Below are 9 crystals of three elements with their bulk modulus, shear modulus and mean nearest-neighbour distance. The values come from calculations with PBEsol+D3(BJ), run in VASP.

```
crystal   structure  bulk modulus (GPa)  shear modulus (GPa)  mean nearest-neighbour distance (Å)
Sr3BiN        Pm-3m               52.43                 43.4                                2.766
Ga4SbAs3      P-43m               70.14                 40.4                                2.463
Sr3BiP        Pm-3m               36.00                 25.3                                3.042
CuInS2        P-4m2               82.94                 25.3                                2.312
Sr3BiAs       Pm-3m               33.71                 22.5                                3.094
InCuSe2       P-4m2               69.52                 21.6                                2.426
ZnCd3S4       P-43m               70.78                 19.9                                2.385
ZnCd3Se4      P-43m               59.94                 16.9                                2.498
ZnCd3Te4      P-43m               48.78                 15.7                                2.674
```

Where the bulk modulus is higher, the mean nearest-neighbour distance is mostly smaller. Not every pair fits. For Sr3BiN the bulk modulus is 52.43 GPa, for ZnCd3Te4 it is 48.78 GPa, so Sr3BiN has the higher bulk modulus. Its mean nearest-neighbour distance, 2.766 Å, is still larger than that of ZnCd3Te4, 2.674 Å.